The mean nearest-neighbour distance and density of crystals that contain lead

Listed below are the mean nearest-neighbour distance and density of 10 crystals that contain lead, as calculated in VASP 6.6.1 with rev-vdW-DF2.

```
crystal	structure	mean nearest-neighbour distance (Å)	density (g/cm³)
Si3PbC6	R3m	1.8330	5.4
Si4SnPbC4	P3m1	2.0011	5.4
Ge7Pb	Amm2	2.5353	5.7
PbIBr	R3m	3.1253	5.9
PbI2	Cmce	3.2443	5.9
CdPbS2	Amm2	2.6949	6.7
MgPb2O3	P4mm	2.1832	7.4
BaPbO2	Pma2	2.3482	7.8
SnPb3O6	R3	2.1616	8.4
MoPbO3	cubic perovskite	2.1664	9.1
```

The mean nearest-neighbour distance ranges from 1.8330 Å for Si3PbC6 to 3.2443 Å for PbI2. Within this table, the mean nearest-neighbour distance and the density show no clear relation to each other. Although the mean nearest-neighbour distance of MgPb2O3 (2.1832 Å) is close to that of MoPbO3 (2.1664 Å), the two differ markedly in density, with 7.4 g/cm³ and 9.1 g/cm³.